# Calculated outward shift of the neighbours, maximum shift of a host atom and defect formation energy for titanium vacancies in crystals that contain titanium

The table lists 12 titanium vacancies in crystals that contain titanium with their outward shift of the neighbours, maximum shift of a host atom and defect formation energy. Every value comes from my PBEsol calculations in Quantum ESPRESSO 7.5.

| crystal | crystal structure | defect | mean outward shift of neighbours (Å) | max. shift of a host atom (Å) | defect formation energy (eV) |
|---|---|---|---|---|---|
| Ti4Pt4SiGe3 | Amm2 | Ti vacancy (site 2 of 3), cell of 23 atoms | −0.01 | 0.040 | 4.37 |
| TiGeO4 | Cmmm | Ti vacancy, cell of 23 atoms | 0.11 | 0.183 | 14.94 |
| SrTiO3 | cubic perovskite | Ti vacancy, cell of 39 atoms | 0.08 | 0.124 | 15.14 |
| HfTi2 | P-3m1 | Ti vacancy (next to 3 Hf and 9 Ti), cell of 23 atoms | −0.04 | 0.116 | 2.12 |
| Ti2O | CdI2 type | Ti vacancy, cell of 26 atoms | 0.07 | 0.091 | 2.93 |
| HfTiO4 | P2_1/m | Ti vacancy, cell of 23 atoms | 0.20 | 1.154 | 14.31 |
| Ti3Al | P6_3/mmc | Ti vacancy, cell of 23 atoms | −0.02 | 0.114 | 2.06 |
| ZrTiN2 | C2/m | Ti vacancy (site 1 of 2), cell of 23 atoms | 0.13 | 0.138 | 3.00 |
| ZrTi3O8 | Cm | Ti vacancy (site 2 of 3), cell of 35 atoms | 0.14 | 0.582 | 15.77 |
| HfTi3O8 | Cmmm | Ti vacancy (site 2 of 2), cell of 23 atoms | 0.12 | 0.151 | 15.54 |
| Ti2CS | P6_3/mmc | Ti vacancy, cell of 31 atoms | 0.08 | 0.076 | 5.11 |
| TiO2 | I4_1/amd | Ti vacancy, cell of 29 atoms | 0.19 | 0.423 | 6.29 |

The Ti vacancy in HfTiO4 comes out on top in maximum shift of a host atom at 1.154 Å, while the Ti vacancy in Ti4Pt4SiGe3 sits at the bottom with 0.040 Å. Where the maximum shift of a host atom is larger, the outward shift of the neighbours is mostly larger as well. The Ti vacancy in HfTi2 and the Ti vacancy in Ti2CS don't fit the trend. Although the Ti vacancy in HfTi2 has the larger maximum shift of a host atom (0.116 Å versus 0.076 Å), its outward shift of the neighbours is smaller: −0.04 Å against 0.08 Å. If I take only the 7 crystals that contain oxygen, the maximum shift of a host atom averages 0.387 Å. The others average 0.097 Å. I treated the defects as neutral and took the pure elements as the source and sink of exchanged atoms.